Values of electron affinity, band gap and ionisation energy for films that contain tellurium

The following 14 films that contain tellurium are shown with electron affinity, band gap and ionisation energy. The calculations used LDA and were run in VASP. The structures were not relaxed with the method used here. They were relaxed with PBE first.

```
crystal            crystal structure                    film  electron affinity (eV)  band gap (eV)  ionisation energy (eV)
MgTe(110)                zinc blende                  11.5 Å                   3.660           2.32                   5.983
LiInTe2(110)                   I-42d                   9.2 Å                   4.238           1.56                   5.796
Ga2Ag2TeS3(110)                    –  8 Å, Te at the surface                   4.197           1.56                   5.757
BeCdTeSe(11-20)                 P3m1                  12.5 Å                   4.301           1.39                   5.696
HgCdTe2(11-20)                   R3m                   9.4 Å                   4.533           0.81                   5.345
Bi2Sb2Te3Se3(010)                 Cm                   8.4 Å                   4.363           0.81                   5.170
Ge2TeS(010)                       Cm                   8.1 Å                   4.286           0.88                   5.167
Ge2SnTe3(010)                     Cm                   6.5 Å                   4.539           0.53                   5.066
Ge5Te4S(010)                      Cm                   8.3 Å                   4.295           0.77                   5.060
Ge4SnTe4S(010)                    Cm                   8.4 Å                   4.290           0.76                   5.055
GeTe(11-20)                      R3m                  16.9 Å                   4.386           0.63                   5.020
KInTe2(101)                   I4/mcm                  11.3 Å                   3.816           1.19                   5.008
Ge2BiSbTe5(010)                   Cm                  12.3 Å                   4.324           0.55                   4.872
Na4MgTe2Cl2(100)              I4/mmm                  11.8 Å                   3.290           1.23                   4.522
```

In general, the larger the band gap, the smaller the electron affinity. One exception is BeCdTeSe(11-20) against Ge2TeS(010). BeCdTeSe(11-20) has the larger band gap (1.39 eV against 0.88 eV), but its electron affinity is larger: 4.301 eV against 4.286 eV. HgCdTe2(11-20) against Ge2BiSbTe5(010) is a further exception. For HgCdTe2(11-20) the band gap is 0.81 eV, for Ge2BiSbTe5(010) it is 0.55 eV, so HgCdTe2(11-20) has the larger band gap. The electron affinity of HgCdTe2(11-20) is 4.533 eV, which is larger than 4.324 eV. The mean band gap is 0.69 eV for the 6 crystals that contain germanium and 1.36 eV for the rest.